### Minimum direct gap and effective hole mass for sheets that contain sulfur

GPAW calculations with PBEsol give the minimum direct gap and effective hole mass listed here for 6 sheets that contain sulfur. All geometries come from an earlier relaxation with r2SCAN+D3(BJ).

| crystal | form | minimum direct gap (eV) | hole mass (mₑ) |
|---|---|---|---|
| GaInS2 | 3 layers | 1.084 | 3.66 |
| Pt2SnSe4S2 | 2 layers | 1.285 | 1.12 |
| MoS2 | 2 layers | 1.625 | 1.08 |
| Mo4Se7S | single layer | 1.467 | 0.61 |
| Hf3SeS5 | 3 layers | 1.488 | 0.24 |
| HfS2 | 2 layers | 1.870 | 0.24 |

Crystals with a larger minimum direct gap mostly have a smaller effective hole mass. MoS2 does not fit this trend. Its minimum direct gap is larger than that of Mo4Se7S (1.625 eV against 1.467 eV), yet its effective hole mass is larger (1.08 mₑ against 0.61 mₑ).